# Calculated values of net spin moment per atom, Fermi velocity, density of states near the Fermi level and degree of spin polarisation near the Fermi level for crystals that contain boron

Using VASP, we computed the net spin moment per atom, Fermi velocity, density of states near the Fermi level and degree of spin polarisation near the Fermi level of 8 crystals that contain boron at the PBEsol level. The results are listed in the table. The structures entering the calculations were taken from an earlier relaxation with PBE.

```
crystal        net moment per atom (μB)  mean Fermi velocity (×10⁵ m/s)  DOS within 0.2 eV of the Fermi level (states/eV per atom)  degree of spin polarisation (%)
MnBC (P-6m2)                      1.170                           4.674                                                      0.316                               41
FeBC (P-6m2)                      0.903                           3.870                                                      0.336                               66
FePdB2 (Amm2)                     0.361                           3.536                                                      0.410                               17
FeNiB2 (Amm2)                     0.282                           3.244                                                      0.420                                6
FeCoB2 (Amm2)                     0.205                           2.037                                                      0.647                               33
VGe2B (R3m)                       0.785                           2.773                                                      0.820                               22
RuBC (P-6m2)                      0.248                           3.765                                                      0.827                                3
CoBC (P-6m2)                      0.550                           1.847                                                      1.055                               87
```

In general, the Fermi velocity decreases as the density of states near the Fermi level increases, so that a higher density of states near the Fermi level mostly goes with a lower Fermi velocity. Comparing RuBC and FeNiB2 shows a deviation from this behaviour, since RuBC combines a higher density of states near the Fermi level (0.827 states/eV per atom against 0.420 states/eV per atom) with a Fermi velocity that is higher (3.765 ×10⁵ m/s against 3.244 ×10⁵ m/s).